# Crystals of space group R3m that contain carbon, maximum zone-centre phonon frequency without LO shift and volume per atom

Calculated maximum zone-centre phonon frequency without LO shift and volume per atom of 11 crystals of space group R3m that contain carbon are given below. Method: PBE. Program: VASP 6.6.1. The mean atomic mass is not a calculated result. It follows from the formula.

| crystal | mean atomic mass (u) | max. phonon at Γ, no LO shift (cm⁻¹) | volume per atom (Å³) |
|---|---|---|---|
| VInC2 | 47.45 | 802.0 | 14.101 |
| VAlC2 | 25.49 | 804.5 | 11.930 |
| Si6SnC | 37.40 | 544.2 | 19.067 |
| VTlC2 | 69.84 | 768.3 | 14.809 |
| In2TeC | 92.31 | 476.3 | 25.691 |
| SrLi4TeC | 36.43 | 489.8 | 18.144 |
| NbVPC | 46.71 | 618.4 | 12.622 |
| VGaC2 | 36.17 | 777.6 | 12.212 |
| Ti2Si3C5 | 24.00 | 815.6 | 11.569 |
| PbCO3 | 53.44 | 1337.0 | 13.945 |
| TiSi4C5 | 22.03 | 864.0 | 11.018 |

The maximum zone-centre phonon frequency without LO shift of PbCO3, 1337.0 cm⁻¹, is the highest in the table. That of In2TeC, 476.3 cm⁻¹, is the lowest. As a tendency, volume per atom is smaller in crystals whose maximum zone-centre phonon frequency without LO shift is higher. One exception: PbCO3, with maximum zone-centre phonon frequency without LO shift 1337.0 cm⁻¹, has a volume per atom of 13.945 Å³, while VAlC2, with maximum zone-centre phonon frequency without LO shift 804.5 cm⁻¹, has 11.930 Å³. So PbCO3 has the higher maximum zone-centre phonon frequency without LO shift but its volume per atom is larger. Down one group, with the other element fixed, the maximum zone-centre phonon frequency without LO shift does not change in one direction: VAlC2 804.5 cm⁻¹, VGaC2 777.6 cm⁻¹, VInC2 802.0 cm⁻¹, VTlC2 768.3 cm⁻¹.